### Crystals of three elements: volumes per atom

Calculations with SevenNet-l3i5 in SevenNet provided the volumes per atom of 11 crystals of three elements, which are summarized in the table below. Only the mean atomic mass is not a calculated quantity here. It is fixed by the formula.

| crystal | structure | mean atomic mass (u) | volume per atom (Å³) |
|---|---|---|---|
| HgZnTe2 | R3m | 130 | 33.096 |
| LuSeF | R-3m | 91 | 20.228 |
| BaPbO3 | I4/mcm | 79 | 16.489 |
| CoPdSi2 | P2_1/m | 55 | 13.423 |
| GaAgO2 | P3m1 | 52 | 13.859 |
| AlTlF4 | P4/mmm | 51 | 14.778 |
| BaTiO3 | cubic perovskite | 47 | 13.137 |
| Mg2SeS | P4/mmm | 40 | 19.399 |
| CoNiSi4 | Pmmn | 38 | 12.969 |
| CoNi4Si10 | R-3m | 38 | 13.220 |
| SrTiO3 | P4/mbm | 37 | 12.267 |

The mean atomic mass and the volume per atom tend to rise together: a higher mean atomic mass usually comes with a larger volume per atom. Against this trend, CoPdSi2 has a higher mean atomic mass than Mg2SeS (55 u versus 40 u), and still the volume per atom of CoPdSi2 is smaller: 13.423 Å³ against 19.399 Å³. Among these crystals, HgZnTe2 has the largest volume per atom (33.096 Å³), while SrTiO3 has the smallest (12.267 Å³).